The table collects PBEsol results from GPAW for the band gap and formation energy of 9 crystals that contain caesium. Only the mean atomic mass derives from the formula itself, not from the calculations.

\begin{tabular}{lrrrr}
\hline
crystal & structure & band gap (eV) & formation energy (eV/atom) & mean atomic mass (u) \\
\hline
Cs2LuAgI6 & Fm-3m & 2.0 & -1.40 & 131.01 \\
CsAg2SbTe4 & I-42m & 0.0 & -0.15 & 122.60 \\
Cs2Se & antifluorite & 1.9 & -1.10 & 114.93 \\
Cs2GePbIBr5 & I4mm & 0.8 & -1.30 & 107.21 \\
CsSnBr3 & Pnma & 2.2 & -1.36 & 98.27 \\
CsICl2 & R-3m & 2.1 & -1.27 & 82.68 \\
Cs2GeCS & P-6m2 & 0.0 & 0.31 & 76.50 \\
CsSrBrCl2 & P4mm & 4.7 & -2.28 & 74.27 \\
CsKSnCl6 & P4/nmm & 2.5 & -1.58 & 55.94 \\
\hline
\end{tabular}

The 3 crystals that contain chlorine have a mean band gap of 3.1 eV, and the others one of 1.1 eV. The band gap mostly decreases as the formation energy increases: a higher formation energy usually comes with a smaller band gap. The tendency does not hold for Cs2Se and Cs2GePbIBr5. With a formation energy of -1.10 eV/atom, Cs2Se exceeds Cs2GePbIBr5 (-1.30 eV/atom) in this respect, but its band gap of 1.9 eV is larger than that of Cs2GePbIBr5, which is 0.8 eV.

Calculations of this kind do not show whether all of these crystals can be made, and some of them exist only on paper.